Computed with PBE (SIESTA): outward shift of the neighbours, maximum shift of a host atom and defect formation energy for 9 point defects in crystals that contain sulfur.

```json
[
  {"crystal": "Cd4SeS3", "crystal structure": "P-43m", "defect": "Se vacancy, cell of 31 atoms", "mean outward shift of neighbours (Å)": -0.4, "max. shift of a host atom (Å)": 0.61, "defect formation energy (eV)": 2.86},
  {"crystal": "HfTiS4", "crystal structure": "–", "defect": "Ti vacancy, sheet, cell of 35 atoms", "mean outward shift of neighbours (Å)": 0.1, "max. shift of a host atom (Å)": 0.29, "defect formation energy (eV)": 7.70},
  {"crystal": "KBiS2", "crystal structure": "R-3m", "defect": "Bi vacancy, cell of 27 atoms", "mean outward shift of neighbours (Å)": 0.2, "max. shift of a host atom (Å)": 0.25, "defect formation energy (eV)": 4.94},
  {"crystal": "CrCoS2Br2", "crystal structure": "–", "defect": "Br-on-S antisite (site 2 of 2), sheet, cell of 36 atoms", "mean outward shift of neighbours (Å)": 0.1, "max. shift of a host atom (Å)": 0.21, "defect formation energy (eV)": 0.65},
  {"crystal": "ZnHgS2", "crystal structure": "P3m1", "defect": "Hg-on-Zn antisite, cell of 36 atoms", "mean outward shift of neighbours (Å)": 0.2, "max. shift of a host atom (Å)": 0.20, "defect formation energy (eV)": 0.75},
  {"crystal": "ZnCd3S4", "crystal structure": "P3m1", "defect": "Cd-on-Zn antisite, cell of 32 atoms", "mean outward shift of neighbours (Å)": 0.1, "max. shift of a host atom (Å)": 0.16, "defect formation energy (eV)": 0.16},
  {"crystal": "Rb4Ni3Pd3S8", "crystal structure": "C2", "defect": "Ni-on-Pd antisite (site 3 of 3), cell of 36 atoms", "mean outward shift of neighbours (Å)": -0.1, "max. shift of a host atom (Å)": 0.15, "defect formation energy (eV)": 0.11},
  {"crystal": "PbS", "crystal structure": "rock salt", "defect": "Pb vacancy, cell of 31 atoms", "mean outward shift of neighbours (Å)": 0.1, "max. shift of a host atom (Å)": 0.08, "defect formation energy (eV)": 2.81},
  {"crystal": "Y2Te2S", "crystal structure": "–", "defect": "S-on-Te antisite, sheet, cell of 35 atoms", "mean outward shift of neighbours (Å)": -0.1, "max. shift of a host atom (Å)": 0.06, "defect formation energy (eV)": -1.32}
]
```

Where the defect formation energy is higher, the maximum shift of a host atom is mostly larger as well. One exception is the Pb vacancy in PbS. Its defect formation energy is higher than that of the Br-on-S antisite in CrCoS2Br2 (2.81 eV vs 0.65 eV), but its maximum shift of a host atom is smaller (0.08 Å vs 0.21 Å). The Se vacancy in Cd4SeS3 has the largest maximum shift of a host atom (0.61 Å), the S-on-Te antisite in Y2Te2S the smallest (0.06 Å). With almost equal defect formation energy (2.86 eV and 2.81 eV), the Se vacancy in Cd4SeS3 and the Pb vacancy in PbS still differ clearly in maximum shift of a host atom (0.61 Å and 0.08 Å).